For 13 films that contain copper we calculated the electron affinity and surface energy with r2SCAN in VASP, and the results are in the table below.

| crystal | crystal structure | film | electron affinity (eV) | surface energy (J/m²) |
|---|---|---|---|---|
| Nb2Cu3O8(010) | P-1 | 14.4 Å | 3.3 | 2.37 |
| SrCu2O3(100) | Cmmm | 3.9 Å | 4.4 | 1.04 |
| InCd2CuS4(100) | I-42m | 8.5 Å | 3.9 | 1.01 |
| Cu2O(111) | Pn-3m | 9.8 Å | 4.1 | 0.97 |
| LaCuSO(100) | P4/nmm | 5.9 Å | 2.5 | 0.93 |
| LuZnCuAs2(11-20) | P3m1 | 8.1 Å | 3.4 | 0.90 |
| AlCuS2(110) | I-42d | 7.4 Å | 3.5 | 0.64 |
| Cu2GeS3(010) | Cc | 5.6 Å | 5.3 | 0.46 |
| CuSbS2(100) | Pnma | 9.0 Å | 4.7 | 0.46 |
| CuAsS(100) | Pnma | 16.9 Å | 4.2 | 0.45 |
| GaCuS2(110) | I-42d | 3.8 Å | 3.3 | 0.45 |
| Cu2SiSeS2(010) | Imm2 | 5.5 Å | 4.0 | 0.39 |
| CuI(110) | zinc blende | 6.3 Å | 3.8 | 0.10 |

The electron affinity and the surface energy show no obvious trend against each other in this set. Averaged over the 4 crystals that contain oxygen, the surface energy is 1.33 J/m². For the rest it is 0.54 J/m². Of all crystals in the table, Nb2Cu3O8(010) has the highest surface energy (2.37 J/m²) and CuI(110) the lowest surface energy (0.10 J/m²).